## Computed electron affinity, minimum direct gap and ionisation energy of single layers

We calculated the electron affinity, minimum direct gap and ionisation energy of 8 single layers with WC in GPAW. The table reports the results. The structures used here come from an earlier relaxation with r2SCAN.

| crystal | electron affinity (eV) | minimum direct gap (eV) | ionisation energy (eV) |
|---|---|---|---|
| ZrHfSe4 | 5.17 | 0.46 | 5.599 |
| Sc2Sn2S5 | 5.49 | 0.79 | 5.692 |
| Sb2Se3 | 4.44 | 0.89 | 5.186 |
| Sc2Ge2S5 | 5.14 | 0.95 | 6.084 |
| ZrHfS4 | 5.38 | 1.09 | 6.445 |
| Bi2Se3 | 4.58 | 1.11 | 5.625 |
| Sc2Pb2S5 | 5.63 | 1.39 | 6.212 |
| ZrHfO4 | 3.76 | 4.50 | 8.051 |

Where the minimum direct gap is larger, the ionisation energy is usually higher too. Compare Bi2Se3 with Sc2Ge2S5. The minimum direct gap is 1.11 eV for Bi2Se3 and 0.95 eV for Sc2Ge2S5. The ionisation energy, however, is 5.625 eV for Bi2Se3 and 6.084 eV for Sc2Ge2S5, so it is lower for Bi2Se3. Among these crystals, ZrHfO4 reaches the largest minimum direct gap. The crystal with the smallest minimum direct gap is ZrHfSe4.